### Numerical results for crystals that contain chlorine: volume per atom, elastic constant C44 and elastic constant C33

Calculations with PET-MAD-S 1.6 in UPET 0.3.1 gave the volume per atom, elastic constant C44 and elastic constant C33 of 7 crystals that contain chlorine, which the table reports.

| crystal | volume per atom (Å³) | C44 (GPa) | C33 (GPa) |
|---|---|---|---|
| Pd2NCl (P4_2) | 19.08 | 1.5 | 48 |
| Rb3BrCl2 (P-6m2) | 37.66 | 6.7 | 33 |
| Cs2ScAgCl6 (P4/mmm) | 29.65 | 9.3 | 27 |
| LiBiCl6 (R-3) | 25.36 | 10.6 | 38 |
| Cs2AuPCl6 (P4/mmm) | 27.80 | 11.0 | 32 |
| Sr2ClF3 (R3m) | 20.00 | 15.5 | 67 |
| Ca2ClF3 (R3m) | 16.77 | 24.0 | 69 |

As a tendency, the crystals with the larger volumes per atom have the lower elastic constants C33. Compared with Cs2ScAgCl6, Rb3BrCl2 has a larger volume per atom (37.66 Å³ against 29.65 Å³) but an elastic constant C33 that is higher (33 GPa against 27 GPa). This pair runs against the tendency. In the table, the volume per atom of Rb3BrCl2 (37.66 Å³) is the largest, and that of Ca2ClF3 (16.77 Å³) the smallest.